Computed density, mean nearest-neighbour distance and formation energy for a set of crystals of space group Cmmm

Calculated values of the density, mean nearest-neighbour distance and formation energy are presented for 11 crystals of space group Cmmm. The calculations were carried out with VASP 6.6.1 at the PBEsol level.

```
crystal	density (g/cm³)	mean nearest-neighbour distance (Å)	formation energy (eV/atom)
Mn2Ni5Pt	10.8	2.4881	-0.1396
Zr4CN	6.7	2.2658	-1.0294
Al6Ni5Cu	6.0	2.4748	-0.6136
Al4CoPtIr2	11.8	2.5330	-0.8537
ZnCd3S4	5.8	2.5394	-0.5258
Al3FeNi4	6.7	2.4494	-0.4951
MnFeF4	4.2	2.0333	-2.0578
TlPI4	5.3	2.8535	-0.3440
AgBiF4	6.1	2.2815	-1.8268
Zr2HfNbN4	9.3	2.2331	-1.7887
Cd3HgSe4	7.8	2.7072	-0.3723
```

On the whole, the data show a positive tendency, with a higher formation energy mostly found alongside a larger mean nearest-neighbour distance. One exception is Al4CoPtIr2 relative to Al3FeNi4. The mean nearest-neighbour distance is 2.5330 Å for Al4CoPtIr2 and 2.4494 Å for Al3FeNi4, but the formation energy of Al4CoPtIr2, -0.8537 eV/atom, is lower than the -0.4951 eV/atom of Al3FeNi4. For Zr4CN and AgBiF4, the mean nearest-neighbour distance differs only slightly (2.2658 Å versus 2.2815 Å), while the formation energy differs clearly (-1.0294 eV/atom versus -1.8268 eV/atom). Of the crystals considered, Mn2Ni5Pt has the highest formation energy, at -0.1396 eV/atom, whereas MnFeF4 has the lowest, at -2.0578 eV/atom. Averaged over the 3 crystals that contain nickel, the formation energy is -0.4161 eV/atom. For the other crystals the mean is -1.0998 eV/atom.